This page collects the mean nearest-neighbour distance and band gap of 17 crystals of space group F-43m, as calculated with PW91 in GPAW.

| crystal | mean nearest-neighbour distance (Å) | band gap (eV) |
|---|---|---|
| SiCO4 | 1.412 | 5.826 |
| TiSiO4 | 1.667 | 4.022 |
| SnSiO4 | 1.676 | 2.846 |
| HfSiO4 | 1.691 | 4.784 |
| ZrSiO4 | 1.692 | 4.930 |
| MgZnGa4O8 | 2.002 | 2.639 |
| SrCaZrTiO6 | 2.146 | 2.452 |
| SrZrTiPbO6 | 2.162 | 2.491 |
| MnZnBe4 | 2.268 | 0.000 |
| ZnBe4Cu | 2.278 | 0.000 |
| ZnBe4Pd | 2.310 | 0.000 |
| ZnBe4Ag | 2.360 | 0.000 |
| Cu2AgSn | 2.778 | 0.000 |
| TaNbW2 | 2.803 | 0.000 |
| Li2AuSn | 2.834 | 0.000 |
| Li2AgSn | 2.856 | 0.000 |
| Li2HgSn | 2.965 | 0.000 |

On the whole, crystals with a larger band gap have a smaller mean nearest-neighbour distance, though the trend is not strict. One exception is ZrSiO4 against TiSiO4: ZrSiO4 has the larger band gap (4.930 eV against 4.022 eV), yet its mean nearest-neighbour distance is larger, at 1.692 Å compared with 1.667 Å.

The mean nearest-neighbour distance ranges from 1.412 Å for SiCO4 up to 2.965 Å for Li2HgSn. The series TiSiO4 1.667 Å, ZrSiO4 1.692 Å, HfSiO4 1.691 Å changes a single element down a group, but the mean nearest-neighbour distance does not move in one direction along it. Calculations with PW91 generally underestimate band gaps compared with measurement.